Listed here are the density and volume per atom of 10 crystals of space group P4/mmm, as obtained from PBE+D3(BJ) calculations run in GPAW 26.7.0. One column, the mean atomic mass, comes from the formula rather than from the calculations.

```
crystal    mean atomic mass (u)  density (g/cm³)  volume per atom (Å³)
CuI2                        106            4.668                 37.64
MnI2                        103            4.027                 42.44
Rb5PI2                       89            2.684                 55.07
CuSe3                        75            5.974                 20.88
CuBr2                        74            4.152                 29.78
BaSrO2                       64            5.481                 19.46
Li2BiSbS4                    59            4.864                 20.18
Cs2CuSbF6                    57            4.676                 20.07
LiSbS2                       48            4.152                 19.28
CuCl2                        45            2.974                 25.02
```

No crystal in the table exceeds the volume per atom of Rb5PI2, which is 55.07 Å³, and none falls below that of LiSbS2, which is 19.28 Å³. Crystals with a larger volume per atom mostly have a higher mean atomic mass as well. Compare CuCl2 with BaSrO2. The volume per atom of CuCl2 is larger (25.02 Å³ against 19.46 Å³), while its mean atomic mass is lower (45 u against 64 u), contrary to the tendency. The volume per atom rises throughout the series CuCl2 25.02 Å³, CuBr2 29.78 Å³, CuI2 37.64 Å³, in which one element is taken from one row further down the same group each time. The mean volume per atom is 45.05 Å³ for the 3 crystals that contain iodine and 22.10 Å³ for all others.